Table of ionisation energy, surface energy, band gap and electron affinity for films with (11-20) faces that contain nitrogen

Calculations with PBEsol, performed in VASP, yield the ionisation energy, surface energy, band gap and electron affinity of the 14 films with (11-20) faces that contain nitrogen listed below.

| crystal | crystal structure | film | ionisation energy (eV) | surface energy (J/m²) | band gap (eV) | electron affinity (eV) |
|---|---|---|---|---|---|---|
| Ga2AsN(11-20) | P3m1 | 7.2 Å | 4.97 | 0.177 | 0.748 | 4.221 |
| GaBN2(11-20) | P3m1 | 8.6 Å | 5.21 | 0.632 | 2.131 | 3.079 |
| In2PN(11-20) | P3m1 | 5.7 Å | 5.21 | 0.648 | 0.584 | 4.629 |
| AlGa4P2N3(11-20) | R3m | 6.8 Å | 5.31 | 0.658 | 1.276 | 4.037 |
| Al4PN3(11-20) | P3m1 | 8.2 Å | 4.50 | 1.025 | 0.950 | 3.548 |
| MgGeN2(11-20) | P3m1 | 16.0 Å | 4.63 | 1.108 | 0.572 | 4.063 |
| ZnSiN2(11-20) | P3m1 | 6.1 Å | 5.44 | 1.219 | 1.319 | 4.116 |
| MgSnN2(11-20) | P3m1 | 3.4 Å | 5.59 | 1.258 | 1.267 | 4.319 |
| CaScTlN2(11-20) | R3m | 5.1 Å | 3.73 | 1.438 | 1.172 | 2.557 |
| Li2SnN2(11-20) | P-3m1 | 6.5 Å | 4.41 | 1.484 | 0.835 | 3.571 |
| AlGaIn2N4(11-20) | R3m | 5.0 Å | 5.05 | 1.607 | 0.533 | 4.522 |
| Hf2AgN3(11-20) | R-3m | 8.2 Å | 4.27 | 2.053 | 0.967 | 3.300 |
| YAlN2(11-20) | R-3m | 4.8 Å | 3.25 | 2.311 | 0.323 | 2.930 |
| Sc3InN4(11-20) | R-3m | 6.4 Å | 4.02 | 2.350 | 0.940 | 3.084 |

Of all crystals listed, In2PN(11-20) has the largest electron affinity (4.629 eV) and CaScTlN2(11-20) the smallest (2.557 eV). Crystals with a larger electron affinity tend to have a higher ionisation energy as well. Of Li2SnN2(11-20) and GaBN2(11-20), it is Li2SnN2(11-20) that has the larger electron affinity (3.571 eV, against 3.079 eV for GaBN2(11-20)). Its ionisation energy, however, is lower: 4.41 eV against 5.21 eV. The tendency is also violated by Ga2AsN(11-20) relative to AlGa4P2N3(11-20). With 4.221 eV, the electron affinity of Ga2AsN(11-20) is larger than the 4.037 eV of AlGa4P2N3(11-20), whereas the ionisation energy of Ga2AsN(11-20) is lower, at 4.97 eV against 5.31 eV. With almost equal electron affinity, at 3.079 eV for GaBN2(11-20) and 3.084 eV for Sc3InN4(11-20), the two crystals differ distinctly in ionisation energy, at 5.21 eV and 4.02 eV respectively.